### Films that contain palladium: work function and surface energy

The table below lists the calculated work function and surface energy of 12 films that contain palladium. All values were obtained with PBEsol in VASP 6.6.1.

| crystal | crystal structure | film | work function (eV) | surface energy (J/m²) |
|---|---|---|---|---|
| HfPdSi(010) | Pnma | 5.8 Å | 4.4 | 2.5 |
| Co3Pd(100) | Imm2 | 3.9 Å | 4.7 | 2.5 |
| NiPd3(001) | C2/c | 6.6 Å | 5.2 | 1.7 |
| Zn2PdPt(001) | Cmcm | 4.0 Å | 4.7 | 1.7 |
| Au3Pd(111) | Cu3Au type | 4.7 Å | 5.6 | 1.2 |
| La2CdPd2(101) | P4/mbm | 3.5 Å | 2.7 | 1.2 |
| LiPd2Sn(110) | Heusler | 6.6 Å | 4.2 | 1.1 |
| LiPd2Ge(110) | Heusler | 10.6 Å | 4.2 | 1.0 |
| AgAuPdSn(100) | Pmn2_1 | 4.7 Å | 4.6 | 0.9 |
| Ag2PdO2(010) | Immm | 4.5 Å | 5.2 | 0.9 |
| PdPb2(101) | I4/mcm | 11.1 Å | 4.1 | 0.6 |
| PdSe2(010) | Pa-3 | 12.5 Å | 4.9 | 0.4 |

Within this set, surface energy and work function vary without an evident link.